For 8 crystals of two elements, VASP calculations at the HSE06 level give the band gap and density shown below. Mean atomic mass comes from the formula, not from the calculations.

```
crystal            band gap (eV)  density (g/cm³)  mean atomic mass (u)
ZrS (P4/nmm)                 0.0            5.790                  61.6
Na3Sb (Fm-3m)                1.0            3.022                  47.7
Ag2Te (Cmcm)                 1.2            6.705                 114.4
CuS (zinc blende)            0.0            4.557                  47.8
CdO (P6_3/mmc)               1.1            6.871                  64.2
Ag3P (ReO3 type)             2.0            5.283                  88.6
ScP (rock salt)              0.0            3.368                  38.0
AlO (I4/mmm)                 3.7            2.804                  21.5
```

The density is mostly higher where the mean atomic mass is higher. Compare Na3Sb with ScP. With 47.7 u, Na3Sb has the higher mean atomic mass (against 38.0 u), yet its density of 3.022 g/cm³ is lower than the 3.368 g/cm³ of ScP. Density is mean atomic mass over volume per atom. For Na3Sb the heavier atoms are outweighed by a larger volume per atom (26.20 Å³ against 18.72 Å³ for ScP), so Na3Sb is the less dense of the two.